## Gallium vacancies, calculated maximum shift of a host atom, outward shift of the neighbours and defect formation energy

VASP 6.6.1 calculations with PBEsol gave the maximum shift of a host atom, outward shift of the neighbours and defect formation energy of the 15 gallium vacancies set out in the table.

| crystal | crystal structure | defect | max. shift of a host atom (Å) | mean outward shift of neighbours (Å) | defect formation energy (eV) |
|---|---|---|---|---|---|
| GaSb | zinc blende | Ga vacancy, cell of 31 atoms | 0.390 | -0.390 | 1.82 |
| Al2Ga3SbAs4 | R3m | Ga vacancy (site 1 of 3), cell of 29 atoms | 0.440 | -0.389 | 1.59 |
| GaBP2 | R3m | Ga vacancy, cell of 27 atoms | 0.449 | -0.326 | 1.90 |
| Ga4As3P | Amm2 | Ga vacancy (next to 4 As), cell of 31 atoms | 0.332 | -0.308 | 3.02 |
| AlGa4AsP4 | Cm | Ga vacancy (site 3 of 4), cell of 29 atoms | 0.208 | -0.177 | 4.37 |
| GaAlP2 | P-4m2 | Ga vacancy, cell of 31 atoms | 0.115 | -0.114 | 4.65 |
| GaMo3 | Pm-3n | Ga vacancy, cell of 31 atoms | 0.051 | -0.050 | 3.67 |
| LiGa2Cd | P2/m | Ga vacancy (site 2 of 2), cell of 23 atoms | 0.110 | -0.032 | 0.49 |
| AlGaO3 | R-3 | Ga vacancy, cell of 39 atoms | 0.182 | 0.133 | 9.20 |
| GaAlN2 | P-4m2 | Ga vacancy, cell of 31 atoms | 0.171 | 0.171 | 7.61 |
| AlGa2N3 | P3m1 | Ga vacancy (site 2 of 4), cell of 47 atoms | 0.244 | 0.190 | 7.50 |
| GaInN2 | Pmc2_1 | Ga vacancy, cell of 31 atoms | 0.299 | 0.252 | 7.58 |
| MgScGaO4 | Imma | Ga vacancy, cell of 27 atoms | 0.327 | 0.284 | 8.93 |
| Al3Ga3PN5 | P3m1 | Ga vacancy (site 1 of 3), cell of 35 atoms | 0.400 | 0.333 | 4.08 |
| YGaN2 | P-4m2 | Ga vacancy, cell of 31 atoms | 0.617 | 0.609 | 5.88 |

Of the crystals listed, the Ga vacancy in YGaN2 has the largest outward shift of the neighbours, at 0.609 Å, whilst the Ga vacancy in GaSb has the smallest, at -0.390 Å. Where the outward shift of the neighbours is larger, the defect formation energy is mostly higher as well, though not in every case. The Ga vacancy in Al3Ga3PN5 goes against this: its outward shift of the neighbours is larger than that of the Ga vacancy in AlGaO3 (0.333 Å against 0.133 Å), yet its defect formation energy is lower (4.08 eV against 9.20 eV). For the defect energies, atoms are exchanged with the pure elements, and the defects carry no charge.